Minimum direct gaps of crystals of space group R3m that contain selenium

Here we compare minimum direct gaps for 13 crystals of space group R3m that contain selenium. The values come from calculations with HSE06@PBE, run in GPAW. Before these calculations, the crystal structures had been relaxed with another method, r2SCAN. The calculations do not give the mean atomic mass. It follows directly from the formula. Calculations of this kind do not show whether all of these crystals can be made. Some exist only on paper.

| crystal | mean atomic mass (u) | minimum direct gap (eV) |
|---|---|---|
| NaSeCN | 32.0 | 4.39 |
| RbSe3Cl | 71.6 | 2.10 |
| GeSnTeSe | 99.5 | 0.67 |
| Cs2CdSeSO6 | 53.2 | 4.91 |
| MgHgTeSe | 107.9 | 0.95 |
| Tl3AsSe3 | 132.1 | 1.22 |
| Ca2TeSe | 71.7 | 3.24 |
| Sn4Se3S5 | 72.7 | 1.41 |
| CdPbTeSe | 131.5 | 1.48 |
| Zn4CdTe4Se | 96.3 | 1.08 |
| MgPbTeSe | 109.5 | 1.42 |
| Zn2SeS | 60.4 | 2.52 |
| MgCdSe2 | 73.7 | 2.14 |

The largest minimum direct gap belongs to Cs2CdSeSO6 (4.91 eV). The smallest minimum direct gap belongs to GeSnTeSe (0.67 eV). Minimum direct gap and mean atomic mass tend to move in opposite directions. Where the minimum direct gap is larger, the mean atomic mass is mostly lower. Not every crystal fits. CdPbTeSe has a larger minimum direct gap than Zn4CdTe4Se (1.48 eV against 1.08 eV), but a higher mean atomic mass (131.5 u against 96.3 u). Of the crystals listed, 6 contain tellurium. On average their minimum direct gap is 1.47 eV, against 2.67 eV for the rest.